# Calculated density of states near the Fermi level, maximum atomic spin moment and degree of spin polarisation near the Fermi level for crystals of three elements

The density of states near the Fermi level, maximum atomic spin moment and degree of spin polarisation near the Fermi level of 9 crystals of three elements, calculated at the PBE level with SIESTA 5.4.2, are listed in the table. The crystal structures were not relaxed in these calculations but taken from a prior relaxation with PBEsol. The mean atomic mass is not a calculated result but follows directly from the chemical formula.

```
crystal           DOS within 0.2 eV of the Fermi level (states/eV per atom)  max. spin moment of an atom (μB)  degree of spin polarisation (%)  mean atomic mass (u)
MnFeCo6 (P4/mmm)                                                       1.43                              2.56                             15.8                 58.05
Fe2NiRu (P4/mmm)                                                       1.31                              2.40                             11.3                 67.86
Fe3CoAu2 (P3m1)                                                        1.21                              2.80                             73.4                103.40
Co5Ni4Ag (P3m1)                                                        1.00                              1.74                             69.1                 63.73
Al2Co3Ni (Amm2)                                                        0.91                              1.57                             62.3                 48.24
Fe2CoIr (Cmmm)                                                         0.83                              2.73                             20.9                 90.71
VMnP2 (P-3m1)                                                          0.68                              1.63                              2.6                 41.96
TaVO4 (Cmmm)                                                           0.53                              1.69                             90.4                 49.31
VBO3 (R-3c)                                                            0.39                              1.91                            100.0                 21.95
```

As a general tendency, crystals whose maximum atomic spin moment is larger also have a higher mean atomic mass. This tendency is not followed by VBO3 and Al2Co3Ni. Although the maximum atomic spin moment of VBO3 is larger (1.91 μB against 1.57 μB), its mean atomic mass of 21.95 u is lower than the 48.24 u of Al2Co3Ni. The largest maximum atomic spin moment is found for Fe3CoAu2 (2.80 μB), the smallest for Al2Co3Ni (1.57 μB).